**Crystals that contain hafnium: calculated mean nearest-neighbour distance, formation energy and density**

We calculated the mean nearest-neighbour distance, formation energy and density of 10 crystals that contain hafnium with r2SCAN, using VASP, and collect the results in the table below. The mean atomic mass listed in the table is not a calculated quantity but follows directly from the chemical formula.

| crystal | mean nearest-neighbour distance (Å) | formation energy (eV/atom) | density (g/cm³) | mean atomic mass (u) |
|---|---|---|---|---|
| Hf3VO8 (Cmmm) | 2.00 | -3.538 | 8.411 | 59.5 |
| ZrHf2NbO8 (C222) | 2.04 | -3.528 | 6.708 | 55.8 |
| HfWN (Cm) | 2.12 | -0.887 | 15.495 | 125.4 |
| Hf2Ti3CN4 (R-3m) | 2.18 | -1.795 | 8.963 | 56.9 |
| Zr3Hf3C2N4 (Pm) | 2.27 | -1.750 | 10.156 | 74.1 |
| ZrHfCN (R3m) | 2.29 | -1.624 | 9.996 | 73.9 |
| Hf2O (CdI2 type) | 2.30 | -1.921 | 13.625 | 124.3 |
| HfPt4Ge (P-6m2) | 2.65 | -0.605 | 17.526 | 171.9 |
| Zr2HfSe6 (P-3m1) | 2.81 | -1.182 | 6.543 | 92.8 |
| HfAu2Sn (Heusler) | 2.94 | -0.259 | 14.594 | 172.8 |

With a formation energy of -0.259 eV/atom, HfAu2Sn stands at the upper end of the range, while Hf3VO8, at -3.538 eV/atom, marks the lower end. For the majority of entries, a crystal whose mean atomic mass is higher than that of another also has a higher formation energy. Comparing Hf2O and ZrHfCN shows a deviation from this behaviour, since Hf2O combines a higher mean atomic mass (124.3 u against 73.9 u) with a formation energy that is lower (-1.921 eV/atom against -1.624 eV/atom). The mean atomic mass of ZrHf2NbO8 (55.8 u) is close to that of Hf2Ti3CN4 (56.9 u), while the formation energy of ZrHf2NbO8 (-3.528 eV/atom) departs clearly from that of Hf2Ti3CN4 (-1.795 eV/atom). A mean formation energy of -2.996 eV/atom is found for the 3 crystals that contain oxygen, and one of -1.157 eV/atom for all others.

Calculations of this kind do not show whether all of these crystals can be made, and some of them exist only on paper.